## Computed Fermi velocity and density of states near the Fermi level for crystals of two elements

For 17 crystals of two elements, the Fermi velocity and density of states near the Fermi level were calculated with LDA+SOC using FLEUR, and the results are collected in the table below. Structural relaxation had been carried out beforehand with PBEsol, and the resulting structures were used without further change. The mean atomic mass requires no calculation. It is obtained from the formula of each crystal.

| crystal | mean atomic mass (u) | mean Fermi velocity (×10⁵ m/s) | DOS within 0.2 eV of the Fermi level (states/eV per atom) |
|---|---|---|---|
| TiW2 (CdI2 type) | 138.5 | 3.626 | 1.04 |
| ScAg (CsCl type) | 76.4 | 4.188 | 0.87 |
| LuCd (CsCl type) | 143.7 | 4.203 | 0.84 |
| AgMo (Pmma) | 101.9 | 3.835 | 0.83 |
| IrMo (Pmma) | 144.1 | 5.405 | 0.69 |
| RhBi (NiAs type) | 155.9 | 5.812 | 0.64 |
| VW2 (Fmmm) | 139.5 | 6.380 | 0.52 |
| W2Mo (I4/mmm) | 154.5 | 7.075 | 0.50 |
| NbN (rock salt) | 53.5 | 8.896 | 0.44 |
| YGa2 (P6/mmm) | 76.1 | 6.325 | 0.41 |
| NbW2 (I4/mmm) | 153.5 | 7.860 | 0.40 |
| VB2 (P6/mmm) | 24.2 | 4.990 | 0.40 |
| RhSn (NiAs type) | 110.8 | 7.513 | 0.38 |
| HfTe2 (CdI2 type) | 144.6 | 5.122 | 0.33 |
| LiAg (CsCl type) | 57.4 | 10.110 | 0.29 |
| MgAg (CsCl type) | 66.1 | 12.868 | 0.29 |
| Pt2Si (I4/mmm) | 139.4 | 9.610 | 0.26 |

The density of states near the Fermi level ranges from 0.26 states/eV per atom for Pt2Si to 1.04 states/eV per atom for TiW2. A tendency can be observed for the density of states near the Fermi level to be lower in crystals whose Fermi velocity is higher, though not without exceptions. Compared with HfTe2, W2Mo has the higher Fermi velocity (7.075 ×10⁵ m/s against 5.122 ×10⁵ m/s) and nevertheless the higher density of states near the Fermi level (0.50 states/eV per atom against 0.33 states/eV per atom), contrary to the tendency. Another case of this kind concerns VW2 and VB2. Of the two, VW2 has the higher Fermi velocity, 6.380 ×10⁵ m/s as opposed to 4.990 ×10⁵ m/s, whereas its density of states near the Fermi level is higher: 0.52 states/eV per atom against 0.40 states/eV per atom for VB2.